**Calculated volume per atom and density for crystals that contain lithium**

Here are volume per atom and density for 18 crystals that contain lithium. None of these are measured. They were calculated with PBEsol in SIESTA 5.4.2. The mean atomic mass does not depend on the method. It follows from the formula.

| crystal | structure | volume per atom (Å³) | density (g/cm³) | mean atomic mass (u) |
|---|---|---|---|---|
| Li2CoNiO4 | C2/m | 8.1 | 5.0 | 24.4 |
| Na4LiF5 | I4/mmm | 11.8 | 2.7 | 19.4 |
| LiBiO3 | R-3c | 12.5 | 7.0 | 52.8 |
| LiNi2Sn | Heusler | 13.2 | 7.7 | 60.8 |
| Li2ZnGe | F-43m | 14.0 | 4.5 | 38.0 |
| Li2InPt | F-43m | 15.8 | 8.5 | 80.9 |
| Li2Zn5Pt5 | Cmm2 | 16.3 | 11.1 | 109.7 |
| Li4InAuSn2 | R-3m | 17.5 | 6.9 | 72.1 |
| LiTiSe2 | P-3m1 | 17.9 | 4.9 | 53.2 |
| Li3Bi | Fm-3m | 18.7 | 5.1 | 57.4 |
| Li4CdP2 | R-3m | 19.0 | 2.5 | 28.9 |
| Li2InSn | Heusler | 19.2 | 5.4 | 61.9 |
| LiVCu2S4 | P-42m | 21.0 | 3.1 | 39.2 |
| LiBr | CsCl type | 21.2 | 3.4 | 43.4 |
| Ca4Li7Al | P2/m | 25.4 | 1.3 | 19.7 |
| Li3VS4 | P-43m | 25.8 | 1.6 | 25.0 |
| Li3SbTe4 | Pm-3m | 25.9 | 5.2 | 81.6 |
| KLi | CsCl type | 43.0 | 0.9 | 23.0 |

The density ranges from 0.9 g/cm³ for KLi to 11.1 g/cm³ for Li2Zn5Pt5. Crystals with a higher mean atomic mass mostly have a higher density as well. The tendency does not hold for LiVCu2S4 and Li2CoNiO4. The mean atomic mass is 39.2 u for LiVCu2S4 and 24.4 u for Li2CoNiO4. The density is 3.1 g/cm³ for LiVCu2S4 and 5.0 g/cm³ for Li2CoNiO4, so lower for LiVCu2S4. The volume per atom of LiVCu2S4 is 21.0 Å³. For Li2CoNiO4 it is 8.1 Å³. This is why LiVCu2S4 is the less dense crystal, even with the heavier atoms. Density depends only on mass and volume per atom. Split the table in two. The 3 crystals that contain indium have a mean density of 6.9 g/cm³. The rest have a mean of 4.4 g/cm³.